Crystals that contain aluminium: Young's modulus and linear thermal expansion coefficient at 300 K

The table lists 8 crystals that contain aluminium together with their Young's modulus and linear thermal expansion coefficient at 300 K, as calculated with PBEsol in VASP.

```
crystal             Young's modulus (GPa)  linear thermal expansion at 300 K (×10⁻⁶/K)
Li3Al2 (R-3m)                       83.32                                         23.8
BaSr2Al3Ge3H3 (R3)                  97.57                                         13.5
ScAl2Ni3 (P-3m1)                   170.48                                         12.6
Ti4Al3Cu (I4/mmm)                  160.05                                          9.9
ScAlRh2 (P4/mmm)                   219.46                                          8.9
Al4CoOs3 (Im-3m)                   301.72                                          7.6
AlGa2AsP2 (I-4m2)                  118.39                                          4.6
Al3InAs4 (Pm)                       88.56                                          4.3
```

Across these crystals, the linear thermal expansion coefficient at 300 K does not follow the Young's modulus in any obvious direction.